The substitution energy, change in volume per atom, distance to the site's neighbours and maximum gap near the Fermi level given here for 11 niobium-doped crystals were calculated, with PBEsol as the method and the unnamed code as the code.

| crystal | crystal structure | defect | substitution energy (eV) | change in volume (%) | mean distance to neighbours (Å) | max. gap near the Fermi level (eV) |
|---|---|---|---|---|---|---|
| TiO2 | I4/m | Nb-doped, cell of 36 atoms | 1.03 | 0.9 | 1.9005 | 1.6 |
| CaMo2PbO8 | I-4 | Nb-doped, cell of 24 atoms | -0.37 | -3.5 | 1.8656 | 2.0 |
| Ge3N4 | P31c | Nb-doped, cell of 28 atoms | 0.04 | 2.9 | 1.9624 | 2.2 |
| Zr2HfTiO8 | I-42m | Nb-doped, cell of 60 atoms | 3.36 | -0.4 | 2.1505 | 2.9 |
| AlN | wurtzite | Nb-doped, cell of 48 atoms | 3.99 | 1.3 | 2.0843 | 2.9 |
| Na2MoO4 | spinel | Nb-doped, cell of 56 atoms | 1.06 | 0.6 | 1.8544 | 4.3 |
| HfTiO4 | I-4m2 | Nb-doped, cell of 30 atoms | 1.33 | 1.4 | 1.9951 | 2.6 |
| LaVO4 | P2_1/c | Nb-doped, cell of 24 atoms | -0.12 | 1.7 | 1.8516 | 3.5 |
| ZrTiO4 | C2/m | Nb-doped, cell of 36 atoms | 1.95 | 1.3 | 1.9655 | 3.4 |
| ScVO4 | I4_1/amd | Nb-doped, cell of 36 atoms | -0.06 | 1.8 | 1.8266 | 2.7 |
| Y2O3 | C2/m | Nb-doped, cell of 30 atoms | 4.70 | -1.6 | 2.2797 | 3.2 |

At the top of the range in substitution energy sits Nb-doped Y2O3 with 4.70 eV, and at the bottom Nb-doped CaMo2PbO8 with -0.37 eV. The distance to the site's neighbours and the substitution energy broadly follow each other in this table: where one is larger, the other is mostly higher. An example that does not fit is Nb-doped CaMo2PbO8, whose distance to the site's neighbours (1.8656 Å) is larger than that of Nb-doped ScVO4 (1.8266 Å), although its substitution energy (-0.37 eV) is lower than that of Nb-doped ScVO4 (-0.06 eV). All defects here are neutral. Their energies refer to atoms exchanged with the pure elements.